This file holds formation energy and Fermi velocity for 12 crystals of space group F-43m. The values come from PBE calculations run in GPAW. The column for mean atomic mass is taken from the formula. No calculation was needed for it.

```
crystal   mean atomic mass (u)  formation energy (eV/atom)  mean Fermi velocity (×10⁵ m/s)
Li2AgSn                     60                      -0.376                            9.87
AlNiCuRh                    63                      -0.351                            3.36
ZnNiCuPd                    74                      -0.215                            6.94
GaNiCuAg                    75                      -0.035                            7.78
GaCu2Ag                     76                       0.009                           11.82
TiCu2Ir                     92                      -0.255                            3.79
InFeAgPd                    96                       0.013                            4.44
AlAgRuW                    105                       0.189                            2.93
NiCuAgBi                   110                       0.273                            5.92
NiAu2Sn                    143                       0.031                            6.09
AuPdPtSn                   154                      -0.218                            9.03
InAuPtSn                   156                      -0.140                            8.52
```

The highest Fermi velocity belongs to GaCu2Ag (11.82 ×10⁵ m/s). The lowest Fermi velocity belongs to AlAgRuW (2.93 ×10⁵ m/s). Knowing the formation energy of a crystal here does not help predict its Fermi velocity. The 4 crystals that contain tin have a mean Fermi velocity of 8.38 ×10⁵ m/s. The others have a mean of 5.87 ×10⁵ m/s.